Calculated band gap, ionisation energy and electron affinity of films that contain tellurium

Calculations with LDA in CP2K 2026.2 provide the band gap, ionisation energy and electron affinity of 9 films that contain tellurium, which are set out in the table below. The calculations start from crystal structures that had already been relaxed with r2SCAN.

```
crystal	crystal structure	film	band gap (eV)	ionisation energy (eV)	electron affinity (eV)
MgCdTe2(11-20)	P3m1	6.9 Å	2.142	5.8	3.687
Cd3Te2Se(010)	Imm2	6.7 Å	1.456	5.6	4.135
GaTlTe2(100)	I4/mcm	8.4 Å	0.707	5.5	4.828
Cd2HgTe2S(010)	Imm2	8.9 Å	0.700	5.4	4.713
ZnCdHgTe3(010)	Imm2	4.5 Å	1.733	5.4	3.639
CdPbTeSe(11-20)	R3m	4.3 Å	1.588	5.3	3.720
Sc2GeTe4(100)	I-4m2	5.9 Å	0.770	5.3	4.521
ZnHg4Te5(11-20)	R3m	9.1 Å	0.936	5.2	4.242
KNaTe(001)	Pnma	9.2 Å	1.747	3.7	1.962
```

The highest ionisation energy in the table is found for MgCdTe2(11-20), namely 5.8 eV, and the lowest for KNaTe(001), namely 3.7 eV. The electron affinity offers little guidance as to the ionisation energy here, since the two show no clear connection across the table. Taken as a group, the 5 crystals that contain cadmium show a mean ionisation energy of 5.5 eV, compared with 4.9 eV for the others.